## Computed band gap and electron affinity for selected films that contain gallium

The table below listed the band gap and electron affinity of 12 films that contain gallium, all calculated with PBEsol in Quantum ESPRESSO.

| crystal | crystal structure | film | band gap (eV) | electron affinity (eV) |
|---|---|---|---|---|
| GaBN2(11-20) | R3m | 8.6 Å | 2.12 | 3.22 |
| Al3Ga2Sb2As3(11-20) | R3m | 4.2 Å | 1.49 | 3.81 |
| GaP(110) | zinc blende | 3.9 Å | 1.77 | 3.81 |
| GaSb(11-20) | wurtzite | 4.3 Å | 1.26 | 3.85 |
| AlGaO3(100) | C2/m | 11.8 Å | 3.26 | 3.91 |
| AlGaInSb3(100) | Imm2 | 4.4 Å | 0.91 | 3.94 |
| GaIn4AsP4(010) | Cm | 8.2 Å | 1.18 | 4.01 |
| AlGaCu2O4(10-10) | P-3m1 | 12.6 Å | 0.96 | 4.03 |
| Ga6As5P(010) | Cm | 17.9 Å | 0.80 | 4.13 |
| Ga4CdSb4S(11-20) | R3m | 6.4 Å | 0.28 | 4.52 |
| GaTlAsP(11-20) | R3m | 6.2 Å | 0.40 | 4.65 |
| Ga5As3P2(100) | Imm2 | 5.9 Å | 0.20 | 4.95 |

As a rule, though not without exceptions, the crystals with the larger electron affinity were those with the smaller band gap. This did not hold for AlGaO3(100) and Al3Ga2Sb2As3(11-20). Although the electron affinity was larger for AlGaO3(100) (3.91 eV) than for Al3Ga2Sb2As3(11-20) (3.81 eV), the band gap of AlGaO3(100) (3.26 eV) was larger than that of Al3Ga2Sb2As3(11-20) (1.49 eV). The largest electron affinity in the table belonged to Ga5As3P2(100), at 4.95 eV, while GaBN2(11-20) had the smallest electron affinity, at 3.22 eV.